**Crystals of space group Pmm2 that contain tin: mean nearest-neighbour distance and density**

For 12 crystals of space group Pmm2 that contain tin, the mean nearest-neighbour distance and density were calculated with WC using SIESTA 5.4.2. The results are given below. The mean atomic mass is derived from the formula of each crystal and is not a calculated quantity.

| crystal | mean atomic mass (u) | mean nearest-neighbour distance (Å) | density (g/cm³) |
|---|---|---|---|
| ZrSnPb2O6 | 72 | 2.127 | 8.370 |
| SrZr2SnO6 | 48 | 2.134 | 5.653 |
| BaZr2SnO6 | 53 | 2.165 | 6.099 |
| Ni4Si3Sn | 55 | 2.368 | 7.143 |
| Ag3Au3Sn2 | 144 | 2.868 | 12.895 |
| SnPb3S4 | 109 | 2.889 | 7.016 |
| SnPbSeS | 109 | 2.901 | 6.710 |
| BaSnTeS | 104 | 2.914 | 5.201 |
| Sn4TeSe2S | 99 | 2.934 | 5.961 |
| SnPb3Se2S2 | 120 | 2.935 | 7.368 |
| SnPb3Se4 | 132 | 3.006 | 7.691 |
| Lu2In3Sn3 | 131 | 3.185 | 9.030 |

The largest mean nearest-neighbour distance in the table belongs to Lu2In3Sn3, at 3.185 Å. The smallest mean nearest-neighbour distance belongs to ZrSnPb2O6, at 2.127 Å. Crystals with a higher mean atomic mass tend to have a larger mean nearest-neighbour distance. The tendency does not hold for Ag3Au3Sn2 and Sn4TeSe2S. Although Ag3Au3Sn2 has the higher mean atomic mass, 144 u compared with 99 u, its mean nearest-neighbour distance of 2.868 Å is smaller than the 2.934 Å of Sn4TeSe2S.